# Work function and density of states near the Fermi level of films with (110) faces

The table lists the work function and density of states near the Fermi level of 7 films with (110) faces. All values were calculated with PW91 in GPAW with local orbitals. All structures were first relaxed with PBEsol.

```
crystal,crystal structure,film,work function (eV),DOS within 0.2 eV of the Fermi level (states/eV per atom)
LiAg(110),–,"11 Å, Li at the surface",3.450,0.30
AlFe(110),CsCl type,8.0 Å,4.534,0.93
Li3Zn2Ag5(110),–,"11 Å, Zn at the surface",4.306,0.35
Al3Fe2(110),–,"7 Å, Fe at the surface",4.654,0.93
Al3In2(110),–,"7 Å, In at the surface",3.881,0.49
Al3Ag2(110),–,"7 Å, Ag at the surface",4.428,0.35
Al(110),–,"7 Å, Al at the surface",3.938,0.38
```

Averaged over the 3 crystals that contain silver, the density of states near the Fermi level is 0.33 states/eV per atom. The other crystals average 0.68 states/eV per atom. There is a tendency for the density of states near the Fermi level to increase with the work function. For Al3Ag2(110) and Al3In2(110) the order is not as expected. Al3Ag2(110) has a larger work function (4.428 eV against 3.881 eV) and a lower density of states near the Fermi level (0.35 states/eV per atom against 0.49 states/eV per atom).